The table listed the maximum atomic spin moment and maximum gap near the Fermi level of 10 point defects in crystals that contain nitrogen, calculated with RPBE in SIESTA. Before these calculations, all structures had been relaxed using PBEsol.

| crystal | crystal structure | defect | max. spin moment of an atom (μB) | max. gap near the Fermi level (eV) |
|---|---|---|---|---|
| Ga5InN6 | R3 | Ni-doped, cell of 24 atoms | 1.71 | 0.2 |
| GaInN2 | Pmc2_1 | Ga vacancy, cell of 31 atoms | 0.59 | 0.4 |
| Na2LiN3O6 | Imm2 | O vacancy (site 1 of 2), cell of 23 atoms | 1.31 | 1.4 |
| GaAlN2 | P3m1 | Al vacancy (site 2 of 2), cell of 31 atoms | 0.70 | 1.5 |
| ScAl5N6 | Cm | Si-doped, cell of 36 atoms | 0.37 | 1.9 |
| Si3Ge3N8 | Pm | Ge vacancy (site 1 of 3), cell of 27 atoms | 1.02 | 2.3 |
| Si2GeN4 | P2_1/m | C-doped, cell of 28 atoms | 0.72 | 2.6 |
| Si4GeSnN8 | P1 | Al-doped, cell of 28 atoms | 0.15 | 2.7 |
| Si3N4 | I-43d | Si vacancy, cell of 27 atoms | 0.55 | 3.3 |
| ZnN2O6 | Pa-3 | Ga-doped, cell of 36 atoms | 0.08 | 3.3 |

A larger maximum gap near the Fermi level mostly went together with a smaller maximum atomic spin moment. An exception was the Ge vacancy in Si3Ge3N8: its maximum gap near the Fermi level of 2.3 eV was larger than the 0.4 eV of the Ga vacancy in GaInN2, yet its maximum atomic spin moment, 1.02 μB, was larger than that of the Ga vacancy in GaInN2, 0.59 μB. Averaged over the 3 crystals that contain gallium, the maximum gap near the Fermi level was 0.7 eV, and over the rest 2.5 eV.